Young's modulus, elastic constant C13 and maximum zone-centre phonon frequency without LO shift for a set of crystals of three elements

The table lists the Young's modulus, elastic constant C13 and maximum zone-centre phonon frequency without LO shift of 16 crystals of three elements, calculated with PBE+D3(BJ) in VASP 6.6.1.

```
crystal   structure  Young's modulus (GPa)  C13 (GPa)  max. phonon at Γ, no LO shift (cm⁻¹)
CdGeCl6          R3                  18.86          4                                295.33
Hf4SeS7        P3m1                  68.15          8                                330.31
Hf2SeS3        P3m1                  68.23          9                                325.79
Hf2TiSe6      P-3m1                  67.30         11                                280.61
BiIO         P4/nmm                  55.01         17                                428.44
NaInI4         P3m1                   8.05         18                                157.01
LaAlTe3        P3m1                  35.80         19                                352.07
LaGaTe3        P3m1                  36.02         24                                218.82
ReTeS         P-3m1                  44.74         30                                399.12
ScGaO3         P3m1                 131.76         46                                709.39
CdSnO2         I4mm                  49.72         51                                501.53
YAlO3          P3m1                 105.43         58                                739.64
ZnGeN2          R3m                 193.56         78                                759.10
HfSiSe       P4/nmm                 205.41         85                                340.56
ZnSiN2         P3m1                 239.75         88                               1007.92
ZnSiN2          R3m                 236.78         92                               1006.54
```

The data show a general trend of elastic constant C13 rising with maximum zone-centre phonon frequency without LO shift. For Hf4SeS7 and NaInI4 the trend does not hold: Hf4SeS7 has the higher maximum zone-centre phonon frequency without LO shift (330.31 cm⁻¹, 157.01 cm⁻¹ for NaInI4), and its elastic constant C13 of 8 GPa is lower than the 18 GPa of NaInI4. The maximum zone-centre phonon frequency without LO shift of ZnSiN2 (P3m1), 1007.92 cm⁻¹, is the maximum of the set. The minimum, 157.01 cm⁻¹, belongs to NaInI4.